## Table of surface energy and minimum direct gap: films with (110) faces that contain arsenic

The table below lists the surface energy and minimum direct gap of 8 films with (110) faces that contain arsenic, all calculated with r2SCAN in VASP.

```
crystal       crystal structure    film  surface energy (J/m²)  minimum direct gap (eV)
AlAs(110)           zinc blende   8.1 Å                    0.9                    2.062
LiMgAs(110)        half-Heusler   6.6 Å                    0.8                    1.766
BAs(110)            zinc blende   8.4 Å                    1.6                    1.590
GaAs(110)           zinc blende   6.0 Å                    0.8                    1.149
BeSnAs2(110)              I-42d   7.9 Å                    0.8                    1.125
In2SbAs(110)              I-42d   8.9 Å                    0.5                    1.078
CdGeAs2(110)              I-42d  12.6 Å                    0.6                    0.981
BiAsSe(110)                Pnma   7.0 Å                    0.4                    0.506
```

The largest minimum direct gap in the table belongs to AlAs(110) (2.062 eV), and the smallest to BiAsSe(110) (0.506 eV). Minimum direct gap and surface energy broadly go together here: a larger minimum direct gap usually comes with a higher surface energy. AlAs(110) goes against this: its minimum direct gap is larger than that of BAs(110) (2.062 eV against 1.590 eV), yet its surface energy is lower (0.9 J/m² against 1.6 J/m²).